Band gaps of crystals that contain indium

I ran r2SCAN calculations in VASP 6.6.1 for 13 crystals that contain indium, and the table collects their band gaps. Structure relaxation was done earlier with PBEsol, and I kept those structures here. Mean atomic masses are not from the calculations but from the formulas.

\begin{tabular}{lrrr}
\hline
crystal & structure & mean atomic mass (u) & band gap (eV) \\
\hline
Al3InN4 & Cm & 31.5 & 2.761 \\
Sc3InO6 & Cm & 34.6 & 4.208 \\
Al2Ga3InN6 & P3m1 & 38.5 & 1.410 \\
YScAlInN4 & Pm & 41.5 & 1.445 \\
YAlInN3 & I4mm & 45.5 & 1.544 \\
InS & rock salt & 73.4 & 0.000 \\
Al3In5Sb6P2 & Pm & 90.5 & 0.375 \\
In2BiSbSe2S2 & P2\_1/m & 97.8 & 0.000 \\
Nb3In & Pm-3n & 98.4 & 0.000 \\
InAuSeS & P4mm & 105.7 & 0.000 \\
GaInBiAs & R3m & 117.1 & 0.000 \\
InSbTe3 & Cm & 123.9 & 0.345 \\
In3Ag5Bi4 & Pmm2 & 143.3 & 0.000 \\
\hline
\end{tabular}

On the whole, mean atomic mass falls as band gap rises in this table, with some exceptions. One case against the trend: for InSbTe3 the band gap is 0.345 eV and the mean atomic mass is 123.9 u, for InS the band gap is 0.000 eV and the mean atomic mass is 73.4 u. The larger band gap here comes with the higher mean atomic mass. For the crystals that contain nitrogen, 4 in all, the band gap averages 1.790 eV. For the remaining ones it averages 0.548 eV.